## Calculated density of states near the Fermi level, density, Fermi velocity and lattice parameter a for crystals with the rock-salt structure

Here we look at 12 crystals with the rock-salt structure. For each one, the table gives the density of states near the Fermi level, density, Fermi velocity and lattice parameter a, calculated with optB88-vdW using CP2K 2026.2.

```
crystal	DOS within 0.2 eV of the Fermi level (states/eV per atom)	density (g/cm³)	mean Fermi velocity (×10⁵ m/s)	a (Å)
VC	0.6	5.8	4.5	4.1681
TiN	0.4	5.4	6.9	4.2507
NbC	0.4	7.6	7.8	4.5077
TiB	0.6	4.2	5.7	4.5354
AuF	0.9	11.3	2.4	5.0246
TiSi	0.3	3.8	3.5	5.1001
GaS	0.5	4.5	8.1	5.3032
ZrP	0.5	5.4	7.8	5.3109
AlAs	0.4	4.5	7.1	5.3373
YS	0.4	4.8	9.1	5.5126
GaSe	0.5	5.7	8.9	5.5810
GaTe	0.5	6.1	10.2	5.9946
```

The lattice parameter a spans a range from 4.1681 Å for VC up to 5.9946 Å for GaTe. These are the smallest and largest values in the table. There is a tendency in the table: where the lattice parameter a is larger, the Fermi velocity is usually higher as well. It is a tendency, not a strict law, so some crystals may not follow it. We can see an exception when we compare AuF with TiN. AuF has the larger lattice parameter a (5.0246 Å against 4.2507 Å), and yet its Fermi velocity of 2.4 ×10⁵ m/s is lower than the 6.9 ×10⁵ m/s of TiN. We find another exception in TiSi and NbC. Although the lattice parameter a is larger for TiSi (5.1001 Å) than for NbC (4.5077 Å), the Fermi velocity of TiSi, 3.5 ×10⁵ m/s, is lower than that of NbC, which is 7.8 ×10⁵ m/s. Consider the series GaS 5.3032 Å, GaSe 5.5810 Å, GaTe 5.9946 Å. Only one element changes here, each time to the next one down the same group, and the lattice parameter a goes up at each step. The 3 crystals that contain gallium have a mean lattice parameter a of 5.6263 Å, while the rest have a mean of 4.8608 Å.